The electron affinity, ionisation energy and minimum direct gap of 15 films with (001) faces were computed in VASP at the HSE06 level and are listed here. All calculations use structures previously relaxed with PBEsol.

```
crystal	crystal structure	film	electron affinity (eV)	ionisation energy (eV)	minimum direct gap (eV)
NaBH4(001)	P4_2/nmc	5.8 Å	0.817	7.71	6.90
CsI(001)	rock salt	15.3 Å	1.246	6.16	4.92
ZrHfO4(001)	P2_1	10.5 Å	1.421	4.74	3.32
HfO2(001)	rutile	9.6 Å	1.748	7.17	5.42
CaMgSi(001)	Pnma	8.2 Å	2.258	2.76	0.51
KSbO2(001)	C2/c	6.9 Å	2.276	5.19	2.96
ZrGeO4(001)	I4_1/a	10.5 Å	3.036	8.73	5.72
SiGeSn(001)	C2/m	5.3 Å, H-capped	3.290	5.34	2.05
TiO2(001)	–	14 Å, O at the surface	3.476	7.60	4.23
SiO2(001)	P4_32_12	5.3 Å	4.164	9.15	5.00
PtSnS(001)	P2_13	12.2 Å	4.393	4.76	0.49
TeO2(001)	P4_32_12	5.6 Å	4.479	6.67	2.37
ScAlInN3(001)	–	10 Å, Al at the surface	4.487	5.46	0.97
Ta2O5(001)	C2/c	10.7 Å	4.932	8.93	4.05
GeSnO4(001)	P-42_1m	18.3 Å	5.309	7.07	1.76
```

Crystals with a higher ionisation energy mostly have a larger minimum direct gap as well. The tendency fails for ScAlInN3(001) and ZrHfO4(001). Although ScAlInN3(001) has the higher ionisation energy, 5.46 eV against 4.74 eV, its minimum direct gap of 0.97 eV is smaller than the 3.32 eV of ZrHfO4(001). Averaged over the 9 crystals that contain oxygen, the ionisation energy is 7.25 eV, against 5.37 eV for the rest.